For 16 crystals of space group P6_3/mmc, the table gives the density and mean nearest-neighbour distance as calculated with CHGNet 0.3.0 in the chgnet package. The mean atomic mass is not a result of the calculations. It follows directly from the formula.

| crystal | mean atomic mass (u) | density (g/cm³) | mean nearest-neighbour distance (Å) |
|---|---|---|---|
| La | 138.9 | 6.11 | 3.76 |
| CsMnI3 | 113.7 | 4.45 | 3.15 |
| Nb2InC | 78.2 | 8.00 | 2.42 |
| CaAgAs | 74.3 | 5.42 | 2.82 |
| Li2SiPb | 62.3 | 4.82 | 2.73 |
| Ti2SnC | 56.6 | 6.17 | 2.35 |
| Fe | 55.8 | 9.09 | 2.43 |
| ZrC | 51.6 | 5.53 | 2.24 |
| NaNbS2 | 45.0 | 4.14 | 2.59 |
| MgZn | 44.8 | 4.07 | 2.78 |
| CrMoN2 | 44.0 | 8.01 | 2.07 |
| LiNbS2 | 41.0 | 4.29 | 2.52 |
| Na3As | 36.0 | 2.33 | 2.99 |
| Ti3SiB2 | 32.2 | 4.09 | 2.29 |
| Si | 28.1 | 2.29 | 2.36 |
| MgAl3 | 26.3 | 2.45 | 2.86 |

A higher mean atomic mass mostly goes with a higher density in this table. The tendency does not hold for CsMnI3 and CrMoN2: CsMnI3 has the higher mean atomic mass, 113.7 u against 44.0 u, but a lower density, 4.45 g/cm³ against 8.01 g/cm³. Density is mean atomic mass over volume per atom. So even though CsMnI3 has heavier atoms than CrMoN2, their larger volume, 42.417 Å³ per atom against 9.122 Å³, makes it the less dense of the two. Likewise, La does not fit the pattern when set beside Fe. Its mean atomic mass is higher (138.9 u against 55.8 u), yet the density of La is lower than that of Fe, 6.11 g/cm³ against 9.09 g/cm³. In this pair the less dense crystal is La, despite its heavier atoms. Each atom takes up more room (37.726 Å³ against 10.202 Å³ for Fe), and because density is mean atomic mass divided by volume per atom, that explains the result. Take Ti2SnC (mean atomic mass 56.6 u, density 6.17 g/cm³) and Fe (mean atomic mass 55.8 u, density 9.09 g/cm³): nearly the same mean atomic mass, but clearly different density. For the density, the extremes are Fe at 9.09 g/cm³ and Si at 2.29 g/cm³.